Using VASP with PBE, the volume per atom and density were calculated for 17 crystals of space group P4/mmm, and the table below presents them side by side. The column for mean atomic mass stands apart from the rest, because it is determined by the formula rather than obtained from the calculations.

| crystal | volume per atom (Å³) | mean atomic mass (u) | density (g/cm³) |
|---|---|---|---|
| CsDyPt | 43.23 | 163.5 | 6.3 |
| RbCl2 | 35.26 | 52.1 | 2.5 |
| BaS4 | 32.55 | 53.1 | 2.7 |
| Mg3Cd2Te3 | 27.89 | 85.1 | 5.1 |
| Na4SeS | 25.22 | 33.8 | 2.2 |
| Al6N | 23.99 | 25.1 | 1.7 |
| Al5Ga | 23.68 | 34.1 | 2.4 |
| LaAl5Cl | 23.01 | 44.2 | 3.2 |
| HfCl4F | 22.13 | 56.5 | 4.2 |
| Ti2Hg | 19.24 | 98.8 | 8.5 |
| TaGe3 | 17.23 | 99.7 | 9.6 |
| Os | 16.98 | 190.2 | 18.6 |
| AlIn2N3 | 14.54 | 49.8 | 5.7 |
| FePt | 14.00 | 125.5 | 14.9 |
| TaO | 12.84 | 98.5 | 12.7 |
| Cu3O | 11.14 | 51.7 | 7.7 |
| Ta3AlN4 | 10.39 | 78.2 | 12.5 |

Crystals with a higher density tend to have a smaller volume per atom, although this is a tendency rather than a strict rule. Compare CsDyPt with Al5Ga: CsDyPt has the higher density, 6.3 g/cm³ against 2.4 g/cm³, while its volume per atom of 43.23 Å³ is larger than the 23.68 Å³ of Al5Ga. At first sight one might expect CsDyPt to be less dense than Al5Ga, because each of its atoms occupies more volume. Its atoms, however, are heavier on average, 163.5 u compared with 34.1 u, and because density is mean atomic mass over volume per atom, this is enough to make CsDyPt the denser crystal. Another case runs against the tendency too. The density of Os is higher than that of Cu3O, 18.6 g/cm³ as against 7.7 g/cm³, but Os shows a larger volume per atom, 16.98 Å³ as opposed to 11.14 Å³. Comparing Os with Cu3O, we find that Os is denser even though its volume per atom is larger. Its atoms are simply heavier on average, at 190.2 u against 51.7 u, and since density is the mean atomic mass over the volume per atom, this difference in mass outweighs the difference in volume. If we separate out the 3 crystals that contain tantalum, their mean volume per atom is 13.49 Å³, while the others average 23.78 Å³.